This table gives calculated distance to the site's neighbours, substitution energy, density of states near the Fermi level and change in volume per atom for 9 point defects in crystals that contain tantalum. The calculations used PBEsol and were run in VASP.

```
crystal,crystal structure,defect,mean distance to neighbours (Å),substitution energy (eV),DOS within 0.4 eV of the Fermi level (states/eV per atom),change in volume (%)
ZrTaCN,P4/mmm,"Se-doped, cell of 32 atoms",2.4918,4.792,0.32,4.176
TaN,P-62m,"B-doped, cell of 36 atoms",2.1601,2.795,0.12,0.808
ZrTaB4,P6/mmm,"Mo-doped, cell of 24 atoms",2.4789,2.414,0.28,-1.829
Ta2NbN3,P-6,"Mo-doped, cell of 36 atoms",2.1466,2.283,0.19,-0.316
Zr3TaAl2C2,P3m1,"B-doped, cell of 32 atoms",2.3051,1.472,0.42,0.906
TiTaAl2,Cmmm,"Mo-doped, cell of 36 atoms",2.8085,0.128,0.62,-0.584
ZrTaN2,P-6m2,"Hf-doped, cell of 36 atoms",2.2536,0.006,0.36,-0.205
HfTaNbC3,P3m1,"Zr-doped, cell of 24 atoms",2.2855,-0.842,0.28,0.992
TaNbCN,R3m,"Zr-doped, cell of 28 atoms",2.2580,-1.177,0.31,0.784
```

Knowing the substitution energy of a crystal in this table gives little indication of its change in volume per atom. At 4.176 %, Se-doped ZrTaCN has the largest change in volume per atom in the table, and Mo-doped ZrTaB4, at −1.829 %, has the smallest. Taken as a group, the 4 crystals that contain carbon average 1.715 % in change in volume per atom. The others average −0.425 %. All defects considered are neutral. Their energies are given for atoms exchanged with the pure elements.